### Comparison of surface energy, ionisation energy and mean nearest-neighbour distance across films with (001) faces

Below are the surface energy, ionisation energy and mean nearest-neighbour distance of 9 films with (001) faces. Every value was computed with PBEsol using the unnamed code.

```
crystal       crystal structure    film  surface energy (J/m²)  ionisation energy (eV)  mean nearest-neighbour distance (Å)
GdScO3(001)                Pnma   8.2 Å                   1.40                    5.77                               2.0910
PbS(001)              rock salt   5.9 Å                   0.17                    4.43                               2.6617
AlN(001)              rock salt  22.2 Å                   1.55                    4.73                               2.0173
LaBiO4(001)                C2/c   4.1 Å                   0.62                    5.95                               2.1507
ScVO4(001)               I4_1/a  13.2 Å                   0.63                    7.74                               1.7889
Ba2HfO4(001)             I4/mmm   6.7 Å                   0.59                    3.76                               2.2969
PtI2(001)                P2_1/c   6.8 Å                   0.44                    5.52                               2.6067
GaCl2(001)                 Pnna   9.5 Å                   0.04                    6.95                               2.3024
SnO2(001)                  Pbcn   5.2 Å                   1.40                    7.39                               2.0027
```

A larger mean nearest-neighbour distance tends to go with a lower surface energy, although not in every case. Comparing AlN(001) and ScVO4(001) shows an exception. The mean nearest-neighbour distance is larger for AlN(001) (2.0173 Å) than for ScVO4(001) (1.7889 Å). The surface energy, however, is higher for AlN(001) (1.55 J/m²) than for ScVO4(001) (0.63 J/m²). The mean nearest-neighbour distance ranges from 1.7889 Å for ScVO4(001) up to 2.6617 Å for PbS(001).